This table gives calculated entropy at 298 K, longitudinal speed of sound and transverse speed of sound for 20 crystals of space group Pm-3m. The calculations used PET-OMAD-S and were run in UPET.

| crystal | entropy at 298 K (J/(K·mol of atoms)) | longitudinal speed of sound (km/s) | transverse speed of sound (km/s) |
|---|---|---|---|
| CaCd3O4 | 27 | 5.43 | 2.861 |
| Ca3PbS4 | 33 | 5.09 | 2.927 |
| Sr3CaTe4 | 45 | 3.61 | 2.111 |
| Sr3CaO4 | 28 | 6.09 | 3.595 |
| Sr4SeS3 | 36 | 4.74 | 2.780 |
| Cs3RbF4 | 46 | 2.95 | 1.600 |
| Rb3KBr4 | 53 | 2.70 | 1.480 |
| Mg3CdO4 | 20 | 7.46 | 4.265 |
| Sc4As3P | 28 | 5.91 | 3.352 |
| Sr3CaF8 | 27 | 5.46 | 2.992 |
| SrPb3Te4 | 54 | 2.85 | 1.593 |
| Y3ScS4 | 29 | 5.84 | 3.058 |
| Sc3InN | 25 | 6.51 | 3.980 |
| Sr3CaSe4 | 40 | 4.41 | 2.528 |
| Ba3SrF8 | 32 | 4.32 | 2.224 |
| La4PS3 | 35 | 4.90 | 2.329 |
| MgZn3O4 | 21 | 6.86 | 3.753 |
| La4SbP3 | 43 | 4.22 | 1.766 |
| Zr4CN3 | 18 | 7.62 | 4.418 |
| Y4SbP3 | 32 | 5.62 | 3.187 |

Of the crystals listed, Zr4CN3 has the highest longitudinal speed of sound, at 7.62 km/s, and Rb3KBr4 has the lowest, at 2.70 km/s. Across the table, the longitudinal speed of sound is usually higher where the transverse speed of sound is higher.

Against this tendency, the longitudinal speed of sound of Ca3PbS4 is lower than that of CaCd3O4, 5.09 km/s as opposed to 5.43 km/s, even though Ca3PbS4 has the higher transverse speed of sound of the two (2.927 km/s as opposed to 2.861 km/s). For the 4 crystals that contain oxygen, the mean longitudinal speed of sound comes to 6.46 km/s, whereas the other crystals average 4.80 km/s.